This memo covers 7 nitrogen vacancies. Their density of states near the Fermi level and defect formation energy come from r2SCAN calculations run in VASP 6.6.1 and are given in the table that follows.

```
crystal     crystal structure                                               defect  DOS within 0.4 eV of the Fermi level (states/eV per atom)  defect formation energy (eV)
Hf3TiN4                 Pm-3m  N vacancy (next to 4 Hf and 2 Ti), cell of 31 atoms                                                        0.4                           3.5
TaWMo2N4                P-6m2  N vacancy (next to 3 Mo and 3 Ta), cell of 31 atoms                                                        0.4                           3.3
Zr2Ti2CN3                 R3m           N vacancy (next to 6 Ti), cell of 31 atoms                                                        0.3                           2.9
ZrHfN2                  P-6m2                          N vacancy, cell of 35 atoms                                                        0.3                           3.8
Al5GaAs3N3               P3m1            N vacancy (site 2 of 3), cell of 47 atoms                                                        0.1                           3.6
Ga2In2AsN3                R3m  N vacancy (next to 1 Ga and 3 In), cell of 31 atoms                                                        0.1                           2.2
Al2Ga4PN5                P3m1            N vacancy (site 3 of 5), cell of 35 atoms                                                        0.1                           3.6
```

No clear trend links defect formation energy to density of states near the Fermi level in this set of crystals. The defect formation energy spans a range from 2.2 eV for the N vacancy in Ga2In2AsN3 up to 3.8 eV for the N vacancy in ZrHfN2.

All defects here are neutral. Their energies refer to atoms exchanged with the pure elements.